Crystals of space group R-3m that contain carbon: volume per atom and density of states near the Fermi level

Given below: volume per atom and density of states near the Fermi level of 8 crystals of space group R-3m that contain carbon. All values were calculated with PBEsol, using VASP 6.6.1.

```
crystal    volume per atom (Å³)  DOS within 0.2 eV of the Fermi level (states/eV per atom)
Ti2Fe4PbC                 12.47                                                       0.93
TaCr4C5                    8.76                                                       0.82
Ta2GeC                    14.20                                                       0.57
HfMoC2                    11.04                                                       0.31
Nb5Al2C3                  13.64                                                       0.30
Hf2AlC                    16.25                                                       0.29
Hf2GaC                    15.81                                                       0.27
Hf2InC                    17.16                                                       0.24
```

Density of states near the Fermi level and volume per atom mostly run opposite: a higher density of states near the Fermi level usually means a smaller volume per atom. Counterexample: Ti2Fe4PbC and TaCr4C5. Density of states near the Fermi level: 0.93 states/eV per atom and 0.82 states/eV per atom. Volume per atom: 12.47 Å³ and 8.76 Å³. So Ti2Fe4PbC has the higher density of states near the Fermi level and yet the larger volume per atom. Along Hf2AlC 16.25 Å³, Hf2GaC 15.81 Å³, Hf2InC 17.16 Å³, where one element is replaced by the next in its group, the volume per atom goes up and down.